A table of mean nearest-neighbour distance, ionisation energy, surface energy and band gap for films that contain arsenic

Collected here are 9 films that contain arsenic together with their mean nearest-neighbour distance, ionisation energy, surface energy and band gap, as calculated in VASP with PBEsol.

```
crystal	crystal structure	film	mean nearest-neighbour distance (Å)	ionisation energy (eV)	surface energy (J/m²)	band gap (eV)
Cd2AsCl(11-20)	P3m1	4.4 Å	2.526	5.59	0.14	1.746
Mg2AsCl(11-20)	R3m	4.4 Å	2.459	5.38	0.33	1.645
InAs(11-20)	wurtzite	4.3 Å	2.583	5.32	0.43	1.728
AlGaIn3As5(11-20)	R3m	4.2 Å	2.483	5.26	0.48	1.574
Ga3SbAs2(100)	Imm2	4.1 Å	2.440	5.08	0.51	1.249
Al2In3As3P2(010)	Cm	4.1 Å	2.407	5.45	0.57	1.724
Ga2InAs2P(100)	I-4m2	8.1 Å	2.431	4.91	0.65	0.824
AlGa2As2P(11-20)	P3m1	7.9 Å	2.388	5.22	0.76	1.020
BAs(110)	zinc blende	10.1 Å	2.037	5.15	1.69	0.305
```

On the whole, the ionisation energy is higher where the band gap is larger, although the rule is not strict. Not every pair fits, however. Compared with Mg2AsCl(11-20), InAs(11-20) has the larger band gap, 1.728 eV against 1.645 eV, and still its ionisation energy of 5.32 eV is lower than the 5.38 eV of Mg2AsCl(11-20).

Of the crystals in the table, Cd2AsCl(11-20) has the highest ionisation energy, at 5.59 eV, while Ga2InAs2P(100) has the lowest, at 4.91 eV. The 4 crystals that contain gallium have a mean ionisation energy of 5.12 eV, against 5.38 eV for the others.